# Isotopically pure lattice thermal conductivity at 300 K and mean nearest-neighbour distance for a set of crystals of two elements

Below, 17 crystals of two elements are compared by their isotopically pure lattice thermal conductivity at 300 K and mean nearest-neighbour distance. Every entry is a calculated result, obtained with PET-OMat-S in UPET.

```
crystal,structure,"lattice thermal conductivity at 300 K, single isotopes (W/(m K))",mean nearest-neighbour distance (Å)
CdSe,zinc blende,11,2.688
SrCl2,fluorite,2,3.051
TiO2,Pbcn,5,1.880
Si4Ge,C2/m,56,2.375
CdSe,wurtzite,9,2.687
InSb,zinc blende,11,2.873
Ge5Sn,Imm2,22,2.526
Al2O3,C2/m,32,1.803
NaF,rock salt,11,2.347
ZnO,wurtzite,52,2.003
BSb,zinc blende,574,2.284
La2S3,P-3m1,2,2.882
InBi,wurtzite,5,2.967
B6O,R-3m,241,1.583
SiO2,rutile,67,1.774
BaTe,rock salt,6,3.545
CaO,rock salt,22,2.420
```

Crystals with a larger mean nearest-neighbour distance tend to have a lower isotopically pure lattice thermal conductivity at 300 K. The tendency does not hold for Ge5Sn and TiO2. Of the two, Ge5Sn has the larger mean nearest-neighbour distance, at 2.526 Å compared with 1.880 Å. Its isotopically pure lattice thermal conductivity at 300 K, however, is higher: 22 W/(m K) compared with 5 W/(m K).